Maximum atomic spin moment, volume per atom and formation energy of crystals of three elements

PBE+U calculations with VASP 6.6.1 were performed for 19 crystals of three elements, and the resulting maximum atomic spin moment, volume per atom and formation energy are given in the table. Mean atomic masses were obtained from the formulae rather than from the calculations.

| crystal | structure | max. spin moment of an atom (μB) | volume per atom (Å³) | formation energy (eV/atom) | mean atomic mass (u) |
|---|---|---|---|---|---|
| Sr4Mn3F14 | P-62m | 4.67 | 14.5 | -3.664 | 37.2 |
| Cs3MnF6 | P-1 | 3.83 | 22.0 | -2.973 | 56.8 |
| MgMn2F10 | C2 | 2.91 | 13.4 | -2.738 | 24.9 |
| Ba3Cr2O7 | Cmce | 2.12 | 14.1 | -2.649 | 52.3 |
| CrP3O9 | Cc | 2.89 | 14.1 | -2.605 | 22.2 |
| Tl2FeF4 | P4_122 | 3.78 | 20.2 | -2.234 | 77.2 |
| Cr3CoO6 | Pc | 2.94 | 9.9 | -2.070 | 31.1 |
| CrAsO4 | Pnma | 2.94 | 11.9 | -1.950 | 31.8 |
| Cr4Sb2O11 | C2/m | 2.47 | 11.8 | -1.845 | 36.9 |
| MnNi7O12 | Im-3 | 4.64 | 9.6 | -0.945 | 32.9 |
| CoNi3O6 | Pm | 2.14 | 10.1 | -0.925 | 33.1 |
| CrAg3O3 | P4_2/mnm | 2.92 | 14.4 | -0.769 | 60.5 |
| EuGa2P2 | P2/m | 6.73 | 22.5 | -0.680 | 70.7 |
| Eu2GeP2 | Ibam | 6.75 | 25.7 | -0.675 | 87.7 |
| Eu3Cu3Bi4 | I-43d | 6.73 | 26.8 | -0.425 | 148.2 |
| Gd3Ga4Cu4 | Cm | 6.98 | 19.2 | -0.372 | 91.3 |
| Li2Eu2Sn | Fdd2 | 6.88 | 28.7 | -0.334 | 87.3 |
| GdMgAl2 | Pnma | 7.04 | 22.0 | -0.299 | 58.9 |
| Eu2Ag3Si5 | Ibam | 6.72 | 20.1 | -0.224 | 76.8 |

In most cases, the volume per atom is larger where the maximum atomic spin moment is larger. An exception is provided by MnNi7O12 and Ba3Cr2O7: MnNi7O12 has the larger maximum atomic spin moment (4.64 μB against 2.12 μB), yet its volume per atom is smaller (9.6 Å³ against 14.1 Å³). A further exception was found for Cr3CoO6 and CrP3O9. The larger maximum atomic spin moment was obtained for Cr3CoO6 (2.94 μB against 2.89 μB), yet its volume per atom (9.9 Å³) is smaller than that of CrP3O9 (14.1 Å³). With 7.04 μB, the maximum atomic spin moment of GdMgAl2 is the largest in the set. The smallest maximum atomic spin moment, 2.12 μB, is calculated for Ba3Cr2O7.